Calculated formation energies: crystals of two elements

In the unnamed code, we ran PBE+D4 calculations on 14 crystals of two elements. The table holds the resulting formation energies. The column with the mean atomic mass was not calculated in the simulations but taken from the formula of each crystal.

```json
[
  {"crystal": "PbSe", "structure": "Cmcm", "mean atomic mass (u)": 143.09, "formation energy (eV/atom)": -0.52},
  {"crystal": "BeS", "structure": "rock salt", "mean atomic mass (u)": 20.54, "formation energy (eV/atom)": -0.64},
  {"crystal": "CsH", "structure": "rock salt", "mean atomic mass (u)": 66.96, "formation energy (eV/atom)": -0.29},
  {"crystal": "LaF3", "structure": "P6_3/mmc", "mean atomic mass (u)": 48.98, "formation energy (eV/atom)": -4.19},
  {"crystal": "NiGe", "structure": "Pnma", "mean atomic mass (u)": 65.66, "formation energy (eV/atom)": -0.37},
  {"crystal": "SiC", "structure": "rock salt", "mean atomic mass (u)": 20.05, "formation energy (eV/atom)": 0.39},
  {"crystal": "Ta2Si", "structure": "I4/mcm", "mean atomic mass (u)": 129.99, "formation energy (eV/atom)": -0.60},
  {"crystal": "MgSe", "structure": "zinc blende", "mean atomic mass (u)": 51.64, "formation energy (eV/atom)": -1.26},
  {"crystal": "ZrSi", "structure": "Cmcm", "mean atomic mass (u)": 59.65, "formation energy (eV/atom)": -1.00},
  {"crystal": "SbO2", "structure": "C2/c", "mean atomic mass (u)": 51.25, "formation energy (eV/atom)": -1.43},
  {"crystal": "MoPt2", "structure": "Immm", "mean atomic mass (u)": 162.04, "formation energy (eV/atom)": -0.40},
  {"crystal": "CoGe", "structure": "C2/m", "mean atomic mass (u)": 65.78, "formation energy (eV/atom)": -0.27},
  {"crystal": "ZrGe2", "structure": "Cmcm", "mean atomic mass (u)": 78.83, "formation energy (eV/atom)": -0.67},
  {"crystal": "BaO", "structure": "CsCl type", "mean atomic mass (u)": 76.66, "formation energy (eV/atom)": -2.33}
]
```

The mean atomic mass does not follow the formation energy in any clear way here. The formation energy ranges from -4.19 eV/atom for LaF3 to 0.39 eV/atom for SiC.